### Results: outward shift of the neighbours, defect formation energy and maximum gap near the Fermi level of point defects in crystals that contain sulfur

Calculated values of outward shift of the neighbours, defect formation energy and maximum gap near the Fermi level are given for 8 point defects in crystals that contain sulfur. All calculations were carried out in VASP at the PBEsol level.

```
crystal     crystal structure                                            defect  mean outward shift of neighbours (Å)  defect formation energy (eV)  max. gap near the Fermi level (eV)
ZnS                    P6_3mc         S vacancy (site 2 of 3), cell of 35 atoms                                  -0.3                           2.0                                 2.0
MgZnCd4S6                P3m1         S vacancy (site 2 of 6), cell of 35 atoms                                  -0.5                           2.5                                 1.6
Zn2SeS                  P-4m2                S-on-Se antisite, cell of 32 atoms                                  -0.1                          -0.3                                 1.6
ZnCdSeS                  P3m1                      Cd vacancy, cell of 35 atoms                                  -0.2                           3.5                                 1.2
Zn3SeS2                  P3m1  S-on-Zn antisite (site 5 of 6), cell of 36 atoms                                   0.1                           3.3                                 1.1
Zn6Te3Se2S                 Pm        Se vacancy (site 1 of 2), cell of 23 atoms                                  -0.1                           3.4                                 1.1
NaBiSeS                   R3m               Bi-on-Se antisite, cell of 28 atoms                                   0.1                           2.4                                 0.9
Cd3Hg3Se5S               P3m1  S-on-Hg antisite (site 2 of 3), cell of 36 atoms                                  -0.1                           2.0                                 0.2
```

The smallest maximum gap near the Fermi level was calculated for the S-on-Hg antisite in Cd3Hg3Se5S, 0.2 eV, whereas the S vacancy in ZnS reaches the largest maximum gap near the Fermi level in the set, 2.0 eV. In general, the outward shift of the neighbours is smaller where the maximum gap near the Fermi level is larger. This does not hold for the S-on-Zn antisite in Zn3SeS2 compared with the S-on-Hg antisite in Cd3Hg3Se5S. With a larger maximum gap near the Fermi level, 1.1 eV versus 0.2 eV, the S-on-Zn antisite in Zn3SeS2 nonetheless has a larger outward shift of the neighbours, 0.1 Å versus -0.1 Å.

Only neutral defects are treated, and atoms added or removed are exchanged with the pure elements.